We calculated the elastic constant C44, density of states near the Fermi level, Debye temperature and Young's modulus of 14 crystals that contain ruthenium. The method was r2SCAN, and the program was the unnamed code.

| crystal | C44 (GPa) | DOS within 0.2 eV of the Fermi level (states/eV per atom) | elastic Debye temperature (K) | Young's modulus (GPa) |
|---|---|---|---|---|
| ThRu2 (cubic Laves) | 12.48 | 1.18 | 105.61 | 25.8 |
| Sr2LiRuO6 (I4/m) | 35.29 | 0.37 | 393.16 | 101.8 |
| NiRuSi4 (P4/mmm) | 81.71 | 0.34 | 433.58 | 142.7 |
| Cu2AgRu (P3m1) | 41.43 | 0.75 | 319.92 | 144.9 |
| Sc4Al3Ru (Im-3m) | 102.05 | 0.56 | 487.64 | 154.1 |
| TaNb2Ru3 (P4/mmm) | 52.09 | 0.95 | 311.42 | 175.2 |
| ThRu2Ge2 (I4/mmm) | 76.58 | 0.44 | 342.58 | 201.1 |
| ZrRu (CsCl type) | 68.87 | 0.26 | 397.86 | 229.8 |
| TiAlRu (I4mm) | 105.48 | 0.36 | 505.76 | 235.8 |
| Ta3AlRu2 (P4/mmm) | 86.96 | 0.60 | 345.97 | 237.9 |
| AgRhRu2 (P3m1) | 57.70 | 1.00 | 390.35 | 253.5 |
| TaAl2Ru3 (P4/mmm) | 110.05 | 0.31 | 477.95 | 325.5 |
| NiRu3 (P-6m2) | 123.87 | 0.92 | 511.56 | 390.7 |
| Ru8W (I4/mmm) | 235.38 | 1.08 | 502.47 | 447.0 |

The elastic constant C44 of Ru8W is the highest in this set, at 235.38 GPa. At the other end, ThRu2 has an elastic constant C44 of 12.48 GPa. Sorting by elastic constant C44 roughly sorts the crystals by Debye temperature as well. Where the elastic constant C44 is higher, the Debye temperature is usually higher. The trend does not hold for ThRu2Ge2 and Sr2LiRuO6. ThRu2Ge2 has a higher elastic constant C44 than Sr2LiRuO6 (76.58 GPa and 35.29 GPa). Its Debye temperature of 342.58 K is still lower than the 393.16 K of Sr2LiRuO6.